**A table of gap between filled and empty levels, maximum shift of a host atom and maximum atomic spin moment for point defects in crystals that contain oxygen**

In this example, the unnamed code and PBEsol were used to calculate the gap between filled and empty levels, maximum shift of a host atom and maximum atomic spin moment for 11 point defects in crystals that contain oxygen, and the results are collected in the table below.

```
crystal    crystal structure                                             defect  gap between filled and empty levels (eV)  max. shift of a host atom (Å)  max. spin moment of an atom (μB)
Al2CoO4               spinel                       Co vacancy, cell of 55 atoms                                     0.000                           0.08                             2.452
Si3GeO8                   C2         Si vacancy (site 2 of 2), cell of 47 atoms                                     0.665                           0.63                             0.699
MgNiO3                   R-3                   H interstitial, cell of 41 atoms                                     0.571                           0.39                             0.692
ScTaO4                  P2/c                       Sc vacancy, cell of 23 atoms                                     0.000                           0.22                             0.581
AlGa2InO6                 Cm         Ga vacancy (6-fold site), cell of 29 atoms                                     0.031                           0.65                             0.534
NbAlO4                  Pnc2                Nb-on-Al antisite, cell of 48 atoms                                     0.000                           0.15                             0.374
Na2NiO2                 Immm                       Ni vacancy, cell of 34 atoms                                     0.000                           0.31                             0.338
BeTeO4                   I-4                       Te vacancy, cell of 29 atoms                                     1.003                           1.19                             0.296
YNbGe2O8                 I-4  Nb-on-Ge antisite (site 2 of 2), cell of 24 atoms                                     0.000                           0.18                             0.229
Na7Al3O8                 P-1         Na vacancy (site 4 of 7), cell of 35 atoms                                     0.000                           0.30                             0.190
KClO3                 P2_1/m                        K vacancy, cell of 39 atoms                                     0.000                           0.31                             0.048
```

A quick scan shows that the maximum shift of a host atom ranges from 0.08 Å for the Co vacancy in Al2CoO4 up to 1.19 Å for the Te vacancy in BeTeO4. As a general pattern, the maximum shift of a host atom tends to be larger where the gap between filled and empty levels is larger. Some crystals may not follow it. Looking closely, the Si vacancy in Si3GeO8 and the Ga vacancy in AlGa2InO6 do not fit the pattern. The gap between filled and empty levels is 0.665 eV for the Si vacancy in Si3GeO8 and 0.031 eV for the Ga vacancy in AlGa2InO6, while the maximum shift of a host atom is 0.63 Å for the Si vacancy in Si3GeO8 and 0.65 Å for the Ga vacancy in AlGa2InO6, so the maximum shift of a host atom of the Si vacancy in Si3GeO8 is smaller.